### Computed electron affinity and mean nearest-neighbour distance of selected films that contain oxygen

The electron affinity and mean nearest-neighbour distance of 14 films that contain oxygen were obtained from PBEsol calculations performed with Quantum ESPRESSO 7.5 and are collected in the table.

```
crystal	crystal structure	film	electron affinity (eV)	mean nearest-neighbour distance (Å)
NbCoO4(100)	C2/m	5.8 Å	6.7	1.893
SnO2(110)	rutile	10.1 Å	6.5	2.028
In2O3(0001)	R-3c	9.7 Å	5.2	2.075
TiO2(101)	P4_2/mnm	7.4 Å	4.6	1.851
ScNbO4(100)	Pmn2_1	10.2 Å	4.4	1.902
HfSnO4(010)	P2_1/m	6.9 Å	4.1	1.989
HfTiO4(010)	P2_12_12	7.6 Å	3.9	1.908
TiSiN2O(010)	Cc	5.8 Å	3.3	1.688
RbKCu2O4(010)	Amm2	9.4 Å	3.1	2.023
ZrO2(110)	I4_1/amd	7.1 Å	2.6	1.993
La2ScAlO6(11-20)	R-3	8.3 Å	2.3	1.997
KClO3(010)	P2_1/m	11.2 Å	1.7	1.741
BaSrZrTiO6(100)	I-4	5.7 Å	1.3	2.016
Ba2ZrO4(001)	I4/mmm	20.2 Å	0.9	2.261
```

The extremes of the mean nearest-neighbour distance are given by Ba2ZrO4(001) with 2.261 Å at the upper end and by TiSiN2O(010) with 1.688 Å at the lower end. From the values obtained, no clear connection between the electron affinity and the mean nearest-neighbour distance is found.